The table lists the distance to the site's neighbours and change in volume per atom of 9 point defects in crystals that contain indium. All values were calculated with PBEsol+D3 in SIESTA.

<table>
<tr><th>crystal</th><th>crystal structure</th><th>defect</th><th>mean distance to neighbours (Å)</th><th>change in volume (%)</th></tr>
<tr><td>GaIn3Se2S2</td><td>Pm</td><td>25% Br</td><td>2.85</td><td>0.6</td></tr>
<tr><td>GaIn3SbAs3</td><td>Pmm2</td><td>8.33% Te, +1% biaxial strain in the (001) plane</td><td>2.83</td><td>1.4</td></tr>
<tr><td>GaInSb2</td><td>P-4m2</td><td>12.5% Cd</td><td>2.74</td><td>−0.8</td></tr>
<tr><td>Ga3InSb4</td><td>Amm2</td><td>25% Sn</td><td>2.70</td><td>−0.5</td></tr>
<tr><td>In2AsN</td><td>Pmn2_1</td><td>25% S, +2.4% biaxial strain in the (001) plane</td><td>2.67</td><td>−0.4</td></tr>
<tr><td>InCuSe2</td><td>I-42d</td><td>Hg-doped, cell of 32 atoms</td><td>2.65</td><td>3.0</td></tr>
<tr><td>Ga3In3As5P</td><td>Pmm2</td><td>10% S</td><td>2.56</td><td>0.6</td></tr>
<tr><td>AlInCdO4</td><td>Imma</td><td>Ga-doped, cell of 28 atoms</td><td>1.98</td><td>−1.2</td></tr>
<tr><td>InAlN2</td><td>Pna2_1</td><td>6.25% O</td><td>1.89</td><td>0.9</td></tr>
</table>

The change in volume per atom ranged from −1.2 % for Ga-doped AlInCdO4 to 3.0 % for Hg-doped InCuSe2. The table showed no evident trend linking the change in volume per atom to the distance to the site's neighbours.